In this table you will find 10 crystals with the spinel structure. I computed their lattice parameter a and band gap on the k-point mesh with PBE+U, running VASP 6.6.1. A gap below 0.1 eV counts as zero. The column with the mean atomic mass needs no calculation, since the formula already fixes it.

| crystal | a (Å) | mean atomic mass (u) | gap on the k-point mesh (eV) |
|---|---|---|---|
| CrPd2O4 | 8.803 | 47 | 0.00 |
| CoRh2O4 | 8.596 | 47 | 1.01 |
| Cr2CdO4 | 8.768 | 40 | 2.56 |
| Fe2RhO4 | 8.686 | 40 | 0.31 |
| GaNi2O4 | 8.326 | 36 | 0.00 |
| Cr2CoO4 | 8.468 | 32 | 2.60 |
| Ti2CoO4 | 8.525 | 31 | 0.00 |
| Ti2MnO4 | 8.651 | 31 | 0.00 |
| AlNi2O4 | 8.213 | 30 | 0.00 |
| MgCo2O4 | 8.155 | 29 | 2.30 |

A plot of mean atomic mass against band gap on the k-point mesh for these crystals would show no clear trend. Splitting the table into the 3 crystals that contain chromium and the rest, I find mean values of band gap on the k-point mesh of 1.72 eV and 0.52 eV.